For 13 crystals of space group Pnma, the minimum direct gaps were computed at the PBE level with ABINIT. The results are collected in the table. The mean atomic mass given in the table is derived from the formula, not from the calculations.

```
crystal  mean atomic mass (u)  minimum direct gap (eV)
BaI2                      130                      3.5
CsSrBr3                    92                      4.5
SnS                        75                      1.1
ReP3                       70                      0.2
Sr2Si                      68                      0.4
BaSi2                      64                      0.9
BaH2                       46                      3.4
SrF2                       42                      7.0
TiO2                       27                      3.2
CaF2                       26                      7.5
Na2S                       26                      2.1
CaH2                       14                      3.7
MgH2                        9                      3.3
```

Among the crystals listed, CaF2 has the largest minimum direct gap, at 7.5 eV, and ReP3 the smallest, at 0.2 eV. Within this set of crystals, the minimum direct gap shows no evident dependence on the mean atomic mass.